**Calculated surface energy, band gap and ionisation energy of films with (11-20) faces**

Calculated values of surface energy, band gap and ionisation energy are tabulated for 20 films with (11-20) faces. The method is PBEsol and the program VASP 6.6.1.

```
crystal           crystal structure   film  surface energy (J/m²)  band gap (eV)  ionisation energy (eV)
Ga3SbP2(11-20)                 P3m1  8.0 Å                  0.599          0.825                   4.950
AlBSb2(11-20)                   R3m  8.0 Å                  0.540          0.337                   4.773
NaInSe2(11-20)                 R-3m  5.9 Å                  0.485          0.955                   4.692
Al5As2P3(11-20)                 R3m  5.9 Å                  0.956          0.265                   5.474
KMgAs(11-20)                 P6_3mc  8.9 Å                  0.333          0.646                   2.693
Cd2TeSe(11-20)                 P3m1  8.9 Å                  0.233          1.516                   5.589
Al3AsPN(11-20)                 P3m1  5.5 Å                  0.651          0.584                   5.237
B3PN2(11-20)                   P3m1  5.5 Å                  0.118          1.035                   5.245
ZnSiO3(11-20)                   R3m  9.4 Å                 −0.037          2.616                   6.722
Pb5Se2S3(11-20)                R-3m  8.5 Å                  0.357          1.151                   4.655
Si2PbC3(11-20)                 P3m1  9.9 Å                  0.853          0.455                   4.289
Pb2TeSe(11-20)                 R-3m  8.9 Å                  0.343          0.902                   4.761
K4ZnAsP(11-20)                  R3m  8.5 Å                  0.330          0.327                   2.875
Zn2HgTe3(11-20)                P3m1  4.4 Å                  0.210          1.851                   5.269
AlSb(11-20)                wurtzite  8.7 Å                  0.567          1.223                   5.079
SrAs2O6(11-20)                P-31m  4.9 Å                  0.746          3.153                   6.614
CdSnP2(11-20)                  P3m1  4.2 Å                  0.427          1.528                   5.569
MgZn2CdS4(11-20)               P3m1  9.8 Å                  0.450          2.285                   5.993
BeGeAsP(11-20)                  R3m  3.8 Å                  0.709          1.102                   5.554
In2CS(11-20)                   P3m1  7.6 Å                  0.827          0.494                   4.963
```

At 6.722 eV, the ionisation energy of ZnSiO3(11-20) is the highest in the table. That of KMgAs(11-20), 2.693 eV, is the lowest. The ionisation energy and the band gap tend to rise together. The tendency does not hold for Al5As2P3(11-20) and Pb5Se2S3(11-20). Although Al5As2P3(11-20) has the higher ionisation energy of the two (5.474 eV, 4.655 eV), its band gap of 0.265 eV is smaller than the 1.151 eV of Pb5Se2S3(11-20).